### Computed maximum zone-centre phonon frequency without LO shift and elastic constant C12 for crystals that contain gallium

Below are 16 crystals that contain gallium with their maximum zone-centre phonon frequency without LO shift and elastic constant C12. We computed them with PET-OMat-S, using UPET. The column with mean atomic mass needs no calculation. The formula fixes it.

```
crystal,structure,mean atomic mass (u),"max. phonon at Γ, no LO shift (cm⁻¹)",C12 (GPa)
AlGaAu,half-Heusler,97.89,207.5,79.26
Al5Ga2N7,R3m,26.60,800.2,104.85
AlGaIn2Sb4,I-4,101.67,289.5,30.83
GaFe2Co,P4/mmm,60.09,271.4,138.77
AlGa2Sb3,P3m1,88.62,311.1,27.77
GaInPt,half-Heusler,126.54,147.5,70.65
AlGaAuP3,P3m1,64.43,426.6,56.56
ScGa2N3,P3m1,37.74,662.9,92.39
GaIn2As3,P3m1,87.35,232.8,33.41
AlGa6Sb7,R3m,92.69,313.4,26.54
ScAl3Ga2N6,P3m1,29.12,797.6,111.81
GaHgRe2,P4/mmm,160.68,253.9,15.10
GaSnTe2,P4/mmm,110.91,82.0,41.39
Mn2GaTlCo4,R-3m,77.46,255.4,87.69
Zn2GaNi,P4/mmm,64.79,218.2,41.76
Al2GaCu2,P3m1,50.16,315.5,81.09
```

The elastic constant C12 and the mean atomic mass mostly run against each other: a higher elastic constant C12 usually means a lower mean atomic mass. Compare GaInPt and AlGa2Sb3. GaInPt has a higher elastic constant C12 (70.65 GPa, against 27.77 GPa for AlGa2Sb3), but a higher mean atomic mass (126.54 u, against 88.62 u).

The highest elastic constant C12 is found for GaFe2Co (138.77 GPa), the lowest elastic constant C12 for GaHgRe2 (15.10 GPa). The mean elastic constant C12 is 103.02 GPa for the 3 crystals that contain nitrogen and 56.22 GPa for the rest. Whether every crystal here can be made is not clear from these calculations. Some are hypothetical.